Each row of the table is one of 9 crystals that contain zinc. The columns hold density and effective electron mass. These were obtained from calculations with RPBE in SIESTA.

| crystal | density (g/cm³) | electron mass (mₑ) |
|---|---|---|
| ZnBe2Cd3Se5S (P3m1) | 4.7 | 0.13 |
| MgZnCdO3 (Cm) | 4.8 | 0.21 |
| Zn3Be3Se5S (P3m1) | 4.4 | 0.22 |
| Mg3ZnCd2O6 (Cm) | 4.4 | 0.24 |
| ZnCd3Sn2Se5S (P3m1) | 4.6 | 0.25 |
| MgZnO2 (R-3m) | 4.9 | 0.26 |
| ZnBe3TeSe2S (Cm) | 4.2 | 0.29 |
| Li2ZnGe2O6 (P2) | 3.2 | 0.41 |
| KZnF3 (cubic perovskite) | 3.6 | 0.45 |

The density and the effective electron mass mostly move in opposite directions. Where the density is higher, the effective electron mass is usually smaller. The tendency does not hold for every pair. For MgZnO2, the density is higher than for Zn3Be3Se5S (4.9 g/cm³ and 4.4 g/cm³), but the effective electron mass is larger (0.26 mₑ and 0.22 mₑ). The largest effective electron mass in the table is that of KZnF3, 0.45 mₑ. The smallest is that of ZnBe2Cd3Se5S, 0.13 mₑ.

Calculations with RPBE usually overestimate volumes slightly. The corresponding densities are slightly lower than measured.